r2SCAN calculations in VASP gave the volume per atom, formation energy and effective hole mass listed here for 12 crystals that contain silicon. Unlike the other columns, the mean atomic mass is taken from the formula.

```
crystal                volume per atom (Å³)  formation energy (eV/atom)  hole mass (mₑ)  mean atomic mass (u)
MgSiSbAs (I2_12_12_1)                  26.6                     −0.2381           0.214                  62.3
Si2SnC3 (P6_3mc)                       12.2                      0.1560           0.560                  35.2
TiSiC2 (Pmc2_1)                        11.5                     −0.2797           0.535                  25.0
SiGe2SnO8 (Cmmm)                        9.6                     −2.0731           1.415                  35.0
YTaSiGeO8 (I-4m2)                      11.5                     −2.9283           2.607                  41.5
Si8GeSn3 (C2)                          23.6                      0.1222           0.159                  54.5
HfSi2GeO8 (P1)                          9.9                     −2.8248           3.195                  36.3
ZrSi3C4 (Amm2)                         11.8                     −0.1185           1.263                  27.9
Si3GeO8 (C2/m)                          8.2                     −2.6379           1.257                  23.7
Ca3SiTe (P-6m2)                        30.4                     −0.9014           0.157                  55.2
CuSiAsS (R3m)                          19.0                     −0.3661           0.381                  49.7
SnSiO3 (R3m)                           10.2                     −1.8891           0.483                  39.0
```

HfSi2GeO8 tops the table in effective hole mass with 3.195 mₑ, while Ca3SiTe is at the bottom with 0.157 mₑ. Volume per atom and effective hole mass mostly run opposite: a larger volume per atom usually comes with a smaller effective hole mass. Compare YTaSiGeO8 and Si3GeO8: the volume per atom of YTaSiGeO8 is larger (11.5 Å³ against 8.2 Å³), but its effective hole mass is larger (2.607 mₑ against 1.257 mₑ). Of the crystals, 5 contain oxygen. Their mean effective hole mass is 1.791 mₑ, against 0.467 mₑ for the others.